The table below lists band gap and formation energy for 9 crystals of space group Fmm2 that contain selenium, calculated with PBE in Quantum ESPRESSO.

| crystal | band gap (eV) | formation energy (eV/atom) |
|---|---|---|
| K3PSe2S2 | 2.139 | −0.933 |
| Mg2Zn2TeSe2S | 1.678 | −0.905 |
| Na3PSe2S2 | 1.598 | −0.826 |
| MgZnCd2Se2S2 | 1.237 | −0.824 |
| Zn3CdSe2S2 | 1.155 | −0.711 |
| ZnCd3Se2S2 | 0.787 | −0.651 |
| Zn4Cd4TeSeS6 | 0.801 | −0.650 |
| Ga2Tl2Te3Se | 0.521 | −0.410 |
| Ga2In2Te3Se | 0.000 | −0.342 |

Of all entries, K3PSe2S2 shows the largest band gap (2.139 eV) and Ga2In2Te3Se the smallest (0.000 eV). Broadly, a larger band gap comes with a lower formation energy in this table, although the pattern is not strict. The tendency does not hold for Zn4Cd4TeSeS6 and ZnCd3Se2S2. Although Zn4Cd4TeSeS6 has the larger band gap, 0.801 eV compared with 0.787 eV, its formation energy of −0.650 eV/atom is higher than the −0.651 eV/atom of ZnCd3Se2S2. Among the 4 crystals that contain tellurium, the mean band gap is 0.750 eV, compared with 1.383 eV for the remaining ones.